Computed effective electron mass, band gap and formation energy for a set of crystals that contain silicon

The table lists the effective electron mass, band gap and formation energy of 8 crystals that contain silicon, which I calculated with PBE in GPAW.

```
crystal            electron mass (mₑ)  band gap (eV)  formation energy (eV/atom)
Mg2SiSnAs4 (C2)                 0.082            0.8                     -0.3115
Mg4SiGe2SnN8 (P1)               0.257            2.4                     -0.6177
HfSi2SnO8 (P-1)                 0.374            2.6                     -2.4227
YInSiGeO7 (P1)                  0.404            3.1                     -2.3796
SnSiO4 (Fmmm)                   0.511            2.2                     -1.9108
Si2GeSnO8 (P3)                  0.580            2.8                     -2.0383
ZrSi2SnO8 (Cm)                  1.065            3.5                     -2.4697
TiSiO4 (I4_1md)                 1.982            1.6                     -2.6873
```

TiSiO4 has the largest effective electron mass in the table (1.982 mₑ), and Mg2SiSnAs4 has the smallest effective electron mass (0.082 mₑ). Most crystals with a higher formation energy have a smaller effective electron mass. One exception is SnSiO4: its formation energy is higher than that of HfSi2SnO8 (-1.9108 eV/atom against -2.4227 eV/atom), yet its effective electron mass is larger (0.511 mₑ against 0.374 mₑ).